**Crystals of space group I-42m: calculated density, density of states near the Fermi level and band gap**

For 8 crystals of space group I-42m I calculated the density, density of states near the Fermi level and band gap with PBE, using VASP. The results are in the table.

| crystal | density (g/cm³) | DOS within 0.2 eV of the Fermi level (states/eV per atom) | band gap (eV) |
|---|---|---|---|
| SrCaTa2O6 | 7.449 | 0.269 | 0.000 |
| CdCu2PbTe4 | 6.187 | 0.309 | 0.000 |
| BaCaTa2O6 | 7.792 | 0.248 | 0.000 |
| InAgSn2O6 | 7.181 | 0.042 | 0.000 |
| CoCu2SiTe4 | 5.724 | 0.552 | 0.000 |
| CaRu2PbO6 | 7.443 | 0.572 | 0.000 |
| Li2Cu2WS4 | 4.561 | 0.824 | 0.000 |
| Ga2NiSe4 | 5.019 | 0.621 | 0.000 |

- The density of states near the Fermi level and the density tended to move in opposite directions: where the density of states near the Fermi level was higher, the density was mostly lower.
- One exception was SrCaTa2O6: its density of states near the Fermi level was higher than that of InAgSn2O6 (0.269 states/eV per atom against 0.042 states/eV per atom), yet its density was higher (7.449 g/cm³ against 7.181 g/cm³).
- Another exception was CaRu2PbO6. Its density of states near the Fermi level of 0.572 states/eV per atom was higher than the 0.309 states/eV per atom of CdCu2PbTe4, but its density, 7.443 g/cm³, was higher than the 6.187 g/cm³ of CdCu2PbTe4.
- Taking only the 4 crystals that contain oxygen, I got a mean density of 7.466 g/cm³. The others gave a mean of 5.373 g/cm³.

Calculations of this kind did not show whether all of these crystals can be made, and some of them exist only on paper.